Results for films that contain aluminium: band gap and ionisation energy

For this table we calculated the band gap and ionisation energy of 7 films that contain aluminium, using PBE+D3(BJ) as implemented in CP2K 2026.2. Before these calculations, the crystal structures had been relaxed with r2SCAN.

```
crystal           crystal structure    film  band gap (eV)  ionisation energy (eV)
Al4GaP5(100)                   Imm2   7.8 Å           1.48                     5.7
AlGa2N3(100)                   Imm2   7.9 Å           1.77                     5.5
GaAlN2(100)                   P-4m2   7.9 Å           1.84                     5.5
AlGa2AsP2(11-20)               P3m1   7.9 Å           1.25                     5.4
AlGa4As5(11-20)                 R3m   6.0 Å           0.32                     5.0
AlGa2Sb2As(100)                Imm2   4.3 Å           0.86                     4.9
Al2InSb3(010)                  Imm2  20.2 Å           0.61                     4.6
```

If you sort by band gap, GaAlN2(100) comes out on top with 1.84 eV, while AlGa4As5(11-20) sits at the bottom with 0.32 eV. Crystals with a larger band gap tend to have a higher ionisation energy as well, though not in every case. An example that goes the other way: the band gap of GaAlN2(100) (1.84 eV) is larger than that of Al4GaP5(100) (1.48 eV), and still GaAlN2(100) has a lower ionisation energy, 5.5 eV compared with 5.7 eV. The 3 crystals that contain arsenic have a mean band gap of 0.81 eV. The others average 1.43 eV.